### Computed change in volume per atom, distance to the site's neighbours and maximum gap near the Fermi level of point defects in crystals that contain antimony

For 14 point defects in crystals that contain antimony, the table reports change in volume per atom, distance to the site's neighbours and maximum gap near the Fermi level. All entries come from r2SCAN+rVV10 calculations run in the unnamed code.

```
crystal      crystal structure                      defect  change in volume (%)  mean distance to neighbours (Å)  max. gap near the Fermi level (eV)
Sb2Te3                    R-3m                    12.5% Cu                 −4.03                           3.1191                               0.579
Bi4Sb2Te8S                C2/m  Sn-doped, cell of 30 atoms                 −1.12                           3.0562                               0.326
SnSb2Te4                  R-3m                    14.3% Ga                 −1.26                           3.0558                               0.338
Sn2Sb2Te4S               P-3m1  Se-doped, cell of 36 atoms                 −0.62                           3.0519                               0.217
Ge2BiSbTe5                 R3m  Sc-doped, cell of 36 atoms                 −0.70                           2.9637                               0.222
Ge4Sb2Te7                 R-3m  Bi-doped, cell of 52 atoms                 −0.32                           2.9444                               0.316
GeSb4Te6S                P-3m1  Hf-doped, cell of 36 atoms                  0.22                           2.9093                               0.503
Sb2TeSe2                   R3m  Ge-doped, cell of 35 atoms                 −1.45                           2.8490                               0.606
In6SbAs2P3                P31m                    16.7% Pb                  3.81                           2.7953                               0.205
ScNiSb            half-Heusler  Pt-doped, cell of 48 atoms                  0.98                           2.6988                               0.276
Sb2S3                     Pnma  Au-doped, cell of 40 atoms                  0.15                           2.5135                               0.565
SnSb2Te2Se2                R3m  Al-doped, cell of 28 atoms                 −1.93                           2.4685                               0.290
GeSb2Se4                   R3m  Ga-doped, cell of 28 atoms                  1.05                           2.3926                               0.421
K2Al2Sb2O7               P-3m1  Sn-doped, cell of 26 atoms                  1.06                           1.9550                               2.337
```

Comparing maximum gap near the Fermi level with distance to the site's neighbours across the entries reveals no clear pattern. Among all entries, Sn-doped K2Al2Sb2O7 shows the largest maximum gap near the Fermi level (2.337 eV) and In6SbAs2P3 with 16.7% Pb the smallest (0.205 eV).